Listed here are 10 films that contain cadmium together with their mean nearest-neighbour distance and minimum direct gap, which were obtained from PBE calculations in VASP 6.6.1.

| crystal | crystal structure | film | mean nearest-neighbour distance (Å) | minimum direct gap (eV) |
|---|---|---|---|---|
| ZnCdO2(010) | Pmc2_1 | 6.1 Å | 1.9958 | 0.9 |
| Zn4CdSeS4(11-20) | R3m | 7.9 Å | 2.3404 | 2.0 |
| BaCd2BiSb(11-20) | P3m1 | 7.4 Å | 3.0207 | 0.2 |
| ZnCd2Te3(11-20) | P3m1 | 6.9 Å | 2.7298 | 1.5 |
| Cd3SeS2(11-20) | P3m1 | 6.4 Å | 2.5338 | 1.6 |
| Cd3Br4F2(100) | I4/mmm | 12.2 Å | 2.4434 | 1.8 |
| Ga4CdAs4Se(11-20) | R3m | 8.2 Å | 2.4779 | 1.1 |
| Cd2SiO4(010) | Pbam | 4.9 Å | 1.9212 | 0.4 |
| Zn3CdHg2Se6(010) | Cm | 12.7 Å | 2.5070 | 0.9 |
| CdS(11-20) | wurtzite | 10.5 Å | 2.5219 | 1.7 |

Among these crystals, BaCd2BiSb(11-20) has the largest mean nearest-neighbour distance, 3.0207 Å, and Cd2SiO4(010) the smallest mean nearest-neighbour distance, 1.9212 Å. For these entries, knowing the minimum direct gap does not allow the mean nearest-neighbour distance to be judged in any clear way.